### Calculated surface energy and mean nearest-neighbour distance for films with (010) faces that contain indium

We calculated the surface energy and mean nearest-neighbour distance of 6 films with (010) faces that contain indium with PET-MAD-S 1.6, using UPET 0.3.1. The results are collected in the table.

| crystal | crystal structure | film | surface energy (J/m²) | mean nearest-neighbour distance (Å) |
|---|---|---|---|---|
| Sc2AlIn3N6(010) | C2/m | 14.3 Å | 2.07 | 2.14 |
| Ga2In2As3P(010) | Cm | 4.1 Å | 0.48 | 2.42 |
| AlIn2As3(010) | Imm2 | 18.9 Å | 0.60 | 2.52 |
| In5As2P3(010) | Cm | 6.4 Å | 0.71 | 2.56 |
| In8CuAu(010) | C222 | 11.9 Å | 0.52 | 2.75 |
| Mg3ZnIn2(010) | P-62m | 9.9 Å | 0.63 | 2.93 |

We found no clear connection between the mean nearest-neighbour distance and the surface energy of these crystals. The surface energy ranged from 0.48 J/m² for Ga2In2As3P(010) to 2.07 J/m² for Sc2AlIn3N6(010).